### The volume per atom, formation energy and net spin moment per atom outside the frozen 4f shells of crystals that contain thallium

The table lists the volume per atom, formation energy and net spin moment per atom outside the frozen 4f shells of 9 crystals that contain thallium. All values were calculated with PBE+U in VASP 6.6.1.

```
crystal              volume per atom (Å³)  formation energy (eV/atom)  net moment per atom, without frozen 4f (μB)
NdV2TlO8 (P4/nnc)                   12.72                       -2.40                                        0.000
Nd2EuIn2Tl3 (Cmcm)                  29.36                       -0.40                                        0.000
Tb2V2Tl2O7 (P-3m1)                  17.20                       -2.35                                        0.000
DyVTlO4 (P4/nmm)                    14.97                       -2.52                                        0.000
GdDy2Tl5 (Cmcm)                     27.46                       -0.29                                        0.926
Pr4EuZnTl2 (I4/mcm)                 31.32                       -0.23                                        1.054
Gd4TbTl3 (I4/mcm)                   29.64                       -0.30                                        3.772
Eu4DyInTl2 (I4/mcm)                 34.71                       -0.31                                        3.819
Gd4HoTl3 (I4/mcm)                   29.96                       -0.28                                        3.841
```

Nearly equal volume per atom does not mean equal net spin moment per atom outside the frozen 4f shells here. Nd2EuIn2Tl3 has 29.36 Å³ and 0.000 μB. Gd4TbTl3 has 29.64 Å³ and 3.772 μB. When the crystals are compared, a larger volume per atom is usually matched by a larger net spin moment per atom outside the frozen 4f shells. One exception is Nd2EuIn2Tl3 compared with GdDy2Tl5: Nd2EuIn2Tl3 has the larger volume per atom of the two (29.36 Å³ against 27.46 Å³), yet its net spin moment per atom outside the frozen 4f shells is smaller (0.000 μB against 0.926 μB). The crystals that contain vanadium number 3. A mean net spin moment per atom outside the frozen 4f shells of 0.000 μB is found for them, against 2.235 μB for the rest.